Calculations with SevenNet-l3i5 in SevenNet give the maximum zone-centre phonon frequency without LO shift, density and formation energy of the 11 crystals of space group C2/m shown in the table. Note on the columns: the mean atomic mass is obtained from the formula, not from the calculations.

```
crystal,"max. phonon at Γ, no LO shift (cm⁻¹)",density (g/cm³),formation energy (eV/atom),mean atomic mass (u)
Ba2LaNbSe6,242.1,5.24,-1.5358,98.03
Cs4KF5,205.0,4.10,-2.6848,66.57
Sr2HfSnN4,562.8,7.52,-0.8531,66.06
Y4SiO8,909.5,4.65,-3.1745,39.36
Co4Ir,309.0,12.17,0.0487,85.59
TiNb3Se8,259.6,5.91,-0.7263,79.86
Sc4PClO4,592.8,3.11,-2.8580,31.02
Pb2SeS,191.5,7.64,-0.5513,131.36
Co3Cu2,266.0,9.15,0.0964,60.78
TiNb3S8,412.8,3.94,-0.9279,48.59
Sc5Al2Sb7,194.4,5.30,-0.6191,80.79
```

The highest maximum zone-centre phonon frequency without LO shift in the table belongs to Y4SiO8, with 909.5 cm⁻¹. The lowest belongs to Pb2SeS, with 191.5 cm⁻¹. A higher mean atomic mass mostly goes with a lower maximum zone-centre phonon frequency without LO shift in this table. An exception: Co4Ir has a higher mean atomic mass than Cs4KF5 (85.59 u and 66.57 u), but the maximum zone-centre phonon frequency without LO shift of Co4Ir, 309.0 cm⁻¹, is higher than that of Cs4KF5, 205.0 cm⁻¹. Split the table into the 3 crystals that contain selenium and the rest. The mean maximum zone-centre phonon frequency without LO shift is 231.1 cm⁻¹ for the first group and 431.5 cm⁻¹ for the second.